We report the calculated density and mean nearest-neighbour distance of 11 crystals of space group P4/mmm. All values come from AM05 runs in VASP. Whether each of these crystals can actually be made is not addressed by such calculations. Some are known only as hypothetical structures.

```
crystal     density (g/cm³)  mean nearest-neighbour distance (Å)
GaH2F                   3.3                               1.7760
Sr2TiPbO6               6.4                               2.1491
ScHfN2                  9.4                               2.2309
ZnCdO2                  7.5                               2.2598
CoRuSi4                 5.6                               2.3128
SrCaO2                  4.3                               2.4915
TiNbAl2Ru4              8.9                               2.6228
NaLiSc2Se4              4.4                               2.6705
MgZnSe2                 5.3                               2.6840
PdRh                   12.5                               2.6941
SnPbTeSe                7.3                               3.1135
```

At the extremes of density lie PdRh, with 12.5 g/cm³, and GaH2F, with 3.3 g/cm³. Knowing the mean nearest-neighbour distance of a crystal in this table says little about its density.